Using LAMMPS 22 Jul 2025 at the EAM level, I obtained the volume per atom and minimum optical phonon frequency of 10 crystals that contain silver, as listed below.

| crystal | volume per atom (Å³) | min. optical phonon at Γ (cm⁻¹) |
|---|---|---|
| Ta2Cu3Ag (P3m1) | 14.79 | 23.44 |
| Al3CuAg (R3m) | 15.85 | 64.34 |
| CoAgAu2 (C2/m) | 15.48 | 76.06 |
| NiCu2Ag (P2/m) | 13.34 | 34.99 |
| Al6Ag (C2/m) | 16.67 | 100.75 |
| CuAgPt (half-Heusler) | 15.92 | 134.92 |
| Ag3W5 (C2/m) | 16.95 | 91.02 |
| CuAg3 (Cu3Au type) | 15.80 | 112.71 |
| Cu2AgPt (I-4m2) | 13.58 | 130.30 |
| Al3Ag2 (P-3m1) | 19.31 | 52.78 |

In this table I find no clear relation between the volume per atom and the minimum optical phonon frequency.